### Table of band gap and electron affinity for films that contain germanium

For 15 films that contain germanium, we calculated the band gap and electron affinity with LDA in SIESTA, and the results are collected below. The crystal structures were relaxed beforehand with r2SCAN.

| crystal | crystal structure | film | band gap (eV) | electron affinity (eV) |
|---|---|---|---|---|
| Ge3C2(110) | Imm2 | 11.4 Å | 0.209 | 4.575 |
| Ca2Ge(010) | Pnma | 4.8 Å | 0.309 | 0.817 |
| Sc2GeTe3Se(010) | Imm2 | 5.8 Å | 0.501 | 4.410 |
| SiGe(10-10) | wurtzite | 13.6 Å, H-capped | 0.714 | 3.681 |
| Ge4SnTe4Se(11-20) | R3m | 6.3 Å | 0.743 | 4.466 |
| Ge3N4(0001) | P6_3/m | 7.7 Å | 0.777 | 5.236 |
| GeSnSb2Te5(010) | Cm | 6.2 Å | 0.854 | 3.941 |
| GeSnSeS(11-20) | R3m | 6.0 Å | 0.915 | 4.290 |
| Ge2SnO6(001) | C2/c | 5.3 Å | 1.272 | 6.022 |
| GeO2(101) | rutile | 9.7 Å | 1.402 | 6.084 |
| HfGeN2O(010) | Cc | 12.3 Å | 1.960 | 2.934 |
| Al4GeO8(001) | C2/m | 22.7 Å | 2.049 | 4.868 |
| Ge2N2O(110) | Cmc2_1 | 14.8 Å | 2.111 | 4.614 |
| LiGe2N3(110) | Cmc2_1 | 14.3 Å | 2.578 | 3.298 |
| MgSc2GeO6(010) | P2_1/c | 10.6 Å | 3.041 | 3.498 |

Of all the entries, GeO2(101) comes out with the largest electron affinity (6.084 eV) and Ca2Ge(010) with the smallest electron affinity (0.817 eV). We see no consistent pattern between the electron affinity and the band gap among these entries.